### Defect formation energy, maximum shift of a host atom and outward shift of the neighbours in a set of boron vacancies

The defect formation energy, maximum shift of a host atom and outward shift of the neighbours shown here for 8 boron vacancies were obtained by calculation, with PET-OMat-S as the method and UPET 0.3.1 as the program.

```
crystal,crystal structure,defect,defect formation energy (eV),max. shift of a host atom (Å),mean outward shift of neighbours (Å)
TaMnB4,R3m,"B vacancy (site 2 of 4), +1% biaxial strain in the (0001) plane, cell of 23 atoms",2.37,0.18,0.17
B2PN,P3m1,"B vacancy (4-fold site), cell of 35 atoms",1.21,0.16,0.14
MoB4,Immm,"B vacancy, cell of 39 atoms",2.24,0.33,0.14
RhB,NiAs type,"B vacancy, cell of 31 atoms",0.91,0.06,0.00
Ni2B,I4/mcm,"B vacancy, cell of 23 atoms",0.23,0.04,0.00
FeNiB2,Amm2,"B vacancy (site 1 of 2), cell of 23 atoms",0.95,0.08,-0.03
B5P4N,Cm,"B vacancy (site 1 of 5), cell of 29 atoms",3.70,0.11,-0.07
B4SbP3,P-43m,"B vacancy, cell of 31 atoms",1.33,0.61,-0.08
```

No crystal in the table exceeds the B vacancy in B4SbP3 in maximum shift of a host atom, which reaches 0.61 Å there, and none falls below the B vacancy in Ni2B, at 0.04 Å. As a rule, though not a strict one, the crystals with a higher defect formation energy are also those with a larger maximum shift of a host atom. The tendency does not always hold. For the B vacancy in B5P4N the defect formation energy is 3.70 eV, for the B vacancy in B4SbP3 it is 1.33 eV. The maximum shift of a host atom of the B vacancy in B5P4N is 0.11 Å, which is smaller than the 0.61 Å of the B vacancy in B4SbP3. The defects carry no charge, and the energies assume that atoms are exchanged with the pure elements.